The values below are calculated, not measured. They give the band gaps of 11 crystals that contain fluorine, from optB88-vdW runs in VASP. The crystal structures were relaxed beforehand with PBEsol. Note one point about the mean atomic mass. It is taken from the formula, not calculated.

| crystal | structure | mean atomic mass (u) | band gap (eV) |
|---|---|---|---|
| VNF | Cmmm | 28 | 0.0 |
| CsRbTiF6 | P3m1 | 42 | 4.9 |
| YH2F | P4/mmm | 27 | 2.5 |
| NbO2F | Amm2 | 36 | 2.0 |
| Co2NF | R3m | 38 | 0.0 |
| Ag2BrF | Amm2 | 79 | 0.0 |
| RbAgB2F8 | Amm2 | 31 | 3.6 |
| Na2F3 | R-3c | 21 | 0.0 |
| InF3 | R-3c | 43 | 4.3 |
| IrF3 | R-3c | 62 | 1.2 |
| ScH2F | P4/mmm | 16 | 2.2 |

No clear pattern connects the mean atomic mass with the band gap in this table.